Each row gives one of 6 point defects in crystals that contain nitrogen. The columns hold the maximum atomic spin moment and maximum gap near the Fermi level, as calculated with HSE06 in the unnamed code. The geometries used here come from an earlier relaxation with r2SCAN.

```
crystal	crystal structure	defect	max. spin moment of an atom (μB)	max. gap near the Fermi level (eV)
AlGaB4N6	Cm	Zn-doped, cell of 72 atoms	0.17	4.7
Ge3N4	P31c	Nb-doped, cell of 28 atoms	0.49	2.2
SiGe3Sn2N8	R3m	Sn vacancy (6-fold site), cell of 27 atoms	0.58	0.4
ZnGeN2	Pna2_1	Au-doped, cell of 32 atoms	0.36	1.1
ScInN2	R-3m	Sc vacancy, cell of 27 atoms	0.34	2.7
MgCN2	P6_3/mmc	Au-doped, cell of 72 atoms	0.46	2.1
```

In this table, the maximum atomic spin moment tends to be smaller where the maximum gap near the Fermi level is larger. Nb-doped Ge3N4 and Au-doped ZnGeN2 do not fit the tendency. The maximum gap near the Fermi level is 2.2 eV for Nb-doped Ge3N4 and 1.1 eV for Au-doped ZnGeN2. The maximum atomic spin moment is 0.49 μB for Nb-doped Ge3N4 and 0.36 μB for Au-doped ZnGeN2, so the maximum atomic spin moment of Nb-doped Ge3N4 is larger.

Zn-doped AlGaB4N6 has the largest maximum gap near the Fermi level in the table, at 4.7 eV. The Sn vacancy in SiGe3Sn2N8 has the smallest, at 0.4 eV. Split the table into the 3 crystals that contain germanium and the rest. The mean maximum gap near the Fermi level is 1.2 eV for the first group and 3.2 eV for the second.